The following table reports calculated values of the maximum atomic spin moment and gap between filled and empty levels for 17 point defects in crystals that contain oxygen, obtained at the HSE06 level in VASP. The structures had been optimised beforehand with PBEsol, a different method from that of the present calculations.

| crystal | crystal structure | defect | max. spin moment of an atom (μB) | gap between filled and empty levels (eV) |
|---|---|---|---|---|
| TiO2 | I4_1/amd | Lu-doped, cell of 30 atoms | 0.16 | 0.0 |
| GaInCu2O4 | P-3m1 | Hg-doped, cell of 32 atoms | 0.12 | 0.0 |
| NaScO2 | R-3m | Pb-doped, +4.5% biaxial strain in the (0001) plane, cell of 28 atoms | 0.19 | 0.0 |
| TaVO5 | Pnma | Zr-doped, cell of 28 atoms | 0.24 | 0.0 |
| Y2TaNbO8 | C2 | Ba-doped, cell of 24 atoms | 0.31 | 0.3 |
| Zn4SiSnO8 | I-4 | Zn vacancy, cell of 27 atoms | 0.66 | 0.4 |
| NaLiCrO4 | Cmcm | V-doped, cell of 28 atoms | 0.29 | 0.7 |
| Al3InO6 | R3 | Pb-doped, cell of 40 atoms | 0.24 | 0.9 |
| ScAlBi2O6 | R3 | 25% Cd | 0.20 | 1.0 |
| K2SnO3 | Pnma | Sn vacancy, cell of 23 atoms | 0.46 | 1.1 |
| CuCrO2 | C2/m | O interstitial, cell of 33 atoms | 2.89 | 1.2 |
| TiGeO4 | I4_1/a | Ge vacancy, cell of 23 atoms | 0.71 | 1.6 |
| Ta2NiO6 | P4_2/mnm | Fe-doped, cell of 36 atoms | 3.68 | 1.9 |
| V2NiTe2O10 | P-1 | O vacancy (next to 1 Te and 2 V), cell of 29 atoms | 1.71 | 1.9 |
| LaSc3B4O12 | R32 | 25% Ge | 0.35 | 2.1 |
| Ba2MnMoO6 | Fm-3m | 16.7% N | 3.70 | 2.1 |
| ZrHfTiGeO8 | Pm | 12.5% N | 0.57 | 2.2 |

The data suggest that the gap between filled and empty levels is generally larger in crystals whose maximum atomic spin moment is larger. One pair that goes against it is the O interstitial in CuCrO2 and LaSc3B4O12 with 25% Ge. Although the O interstitial in CuCrO2 has the larger maximum atomic spin moment, 2.89 μB compared with 0.35 μB, its gap between filled and empty levels of 1.2 eV is smaller than the 2.1 eV of LaSc3B4O12 with 25% Ge.